# Computed minimum direct gap and surface energy relative to the bulk and H2 of films that contain silicon

For 13 films that contain silicon I ran PBE calculations in Quantum ESPRESSO. The table gives the resulting minimum direct gap and surface energy relative to the bulk and H2.

```
crystal,crystal structure,film,minimum direct gap (eV),surface energy against bulk and H2 (J/m²)
Si2GeSn3(010),Imm2,"8.6 Å, H-capped",0.2,0.333
SiGe(11-20),R-3m,"7.9 Å, H-capped",1.1,0.197
Si2GeSn(11-20),P3m1,"8.2 Å, H-capped",1.7,0.160
Si3GeSn2(11-20),P3m1,"4.2 Å, H-capped",2.0,0.183
Si3Sn(11-20),R3m,"4.1 Å, H-capped",2.0,0.130
Si5Ge(100),Imm2,"5.8 Å, H-capped",1.5,0.134
Si2Ge(001),C2/m,"10.1 Å, H-capped",1.5,0.284
Si7Ge(010),Cmm2,"9.5 Å, H-capped",1.0,0.388
Si3Ge(001),Cmcm,"3.9 Å, H-capped",2.1,0.130
SiGeSn2(11-20),P3m1,"6.4 Å, H-capped",1.7,0.160
Si4Ge(100),C2/m,"11.3 Å, H-capped",1.2,0.268
SiSn(100),Pmm2,"6.4 Å, H-capped",1.3,0.230
SiGe5(010),Imm2,"6.1 Å, H-capped",1.5,0.318
```

Where the minimum direct gap is larger, the surface energy relative to the bulk and H2 is mostly lower. Compare SiGe5(010) and SiGe(11-20). The minimum direct gap of SiGe5(010) is larger (1.5 eV against 1.1 eV), but its surface energy relative to the bulk and H2, 0.318 J/m², is higher than that of SiGe(11-20), 0.197 J/m².